## Transverse speed of sound, elastic constant C11 and elastic constant C12 of crystals of three elements

Here are transverse speed of sound, elastic constant C11 and elastic constant C12 for 15 crystals of three elements. All values come from MACE-MPA-0 calculations run in MACE.

| crystal | transverse speed of sound (km/s) | C11 (GPa) | C12 (GPa) |
|---|---|---|---|
| TiSiO4 (I4_1md) | 5.82 | 465.9 | 33 |
| TiV2C2 (R-3m) | 4.87 | 455.1 | 133 |
| NbAl5Ni2 (I4/mmm) | 4.24 | 244.6 | 78 |
| NiPtRu6 (P-6m2) | 3.48 | 567.1 | 216 |
| Be3PbO4 (P-62c) | 3.27 | 248.6 | 115 |
| Hf2AlC (P6_3/mmc) | 3.09 | 267.2 | 81 |
| KMnF3 (cubic perovskite) | 3.06 | 105.7 | 35 |
| FeCoSi4 (R-3m) | 2.91 | 242.4 | 130 |
| Al3NiCu2 (P-3m1) | 2.69 | 232.2 | 110 |
| TaCo2Ag (P4/mmm) | 2.57 | 302.6 | 116 |
| Lu4Y2O9 (R3) | 2.46 | 269.9 | 150 |
| HfZn5Ni (P4/mmm) | 2.33 | 153.9 | 44 |
| Sc3Mn3Sn2 (P-6m2) | 1.97 | 81.7 | 44 |
| Li2SnPb (P4/mmm) | 1.48 | 55.7 | 14 |
| Ga3In5Au4 (P-43m) | 1.23 | 73.8 | 49 |

Roughly speaking, transverse speed of sound follows elastic constant C11: a higher elastic constant C11 mostly goes with a higher transverse speed of sound. TaCo2Ag and NbAl5Ni2 don't fit this. The elastic constant C11 of TaCo2Ag is higher (302.6 GPa vs. 244.6 GPa), but its transverse speed of sound of 2.57 km/s is lower than the 4.24 km/s of NbAl5Ni2. The transverse speed of sound of TiSiO4 is highest in the table at 5.82 km/s, while that of Ga3In5Au4 is lowest at 1.23 km/s.